The net spin moment per atom and formation energy of crystals of four elements compared

The net spin moment per atom and formation energy of 6 crystals of four elements were calculated with BEEF-vdW in VASP, and the results are collected in the following table. The mean atomic mass is simply obtained from the formula of each crystal, not from the calculations.

| crystal | structure | mean atomic mass (u) | net moment per atom (μB) | formation energy (eV/atom) |
|---|---|---|---|---|
| Ni4WMo3O16 | C2 | 40.10 | 0.333 | -1.62 |
| Al7CoNi4Pt2 | Pm | 62.34 | 0.044 | -0.72 |
| Al7Co4NiPt2 | Pm | 62.39 | 0.205 | -0.69 |
| Ti2MnCoSb2 | R3m | 75.52 | 0.325 | -0.35 |
| Ti2FeCoSb2 | R3m | 75.67 | 0.153 | -0.44 |
| FeCoPtMo | P4/nmm | 101.45 | 1.004 | -0.10 |

The mean atomic mass and the formation energy tend to rise together: where the mean atomic mass is higher, the formation energy is usually higher too. Ti2FeCoSb2 and Ti2MnCoSb2 go against this tendency. Ti2FeCoSb2 has the higher mean atomic mass (75.67 u against 75.52 u), yet its formation energy is lower: -0.44 eV/atom against -0.35 eV/atom.